# Maximum gap near the Fermi level and change in volume per atom of point defects in crystals that contain oxygen

Listed below are the maximum gap near the Fermi level and change in volume per atom of 11 point defects in crystals that contain oxygen, as calculated with r2SCAN in VASP 6.6.1.

```
crystal,crystal structure,defect,max. gap near the Fermi level (eV),change in volume (%)
SrTiO3,I4/mcm,16.7% N,0.8,2.1
YAlO3,Pnma,8.33% P,3.7,9.1
Ba2ZrTiO6,Fm-3m,"Ta-doped, cell of 40 atoms",2.7,-0.7
WO3,P4/nmm,12.5% Hf,1.5,2.2
Ba5Ta4O15,P-3m1,"Cs-doped, cell of 24 atoms",3.4,1.0
Ga2O3,C2/m,"Hf-doped, cell of 30 atoms",2.9,4.3
Si2GeSnO8,Cmm2,12.5% H,1.9,4.8
LaAlO3,I4/mcm,25% Ba,4.4,2.1
MgMoO4,P2/c,"In-doped, cell of 24 atoms",2.5,2.8
MgZnO2,R-3m,"Al-doped, cell of 32 atoms",2.8,0.8
YVO4,I4_1/amd,"Sn-doped, cell of 36 atoms",3.3,2.5
```

At the top end of the change in volume per atom range stands YAlO3 with 8.33% P with 9.1 %. The bottom end is Ta-doped Ba2ZrTiO6 with -0.7 %. Sorting the entries by maximum gap near the Fermi level does not put them in any recognisable order of change in volume per atom.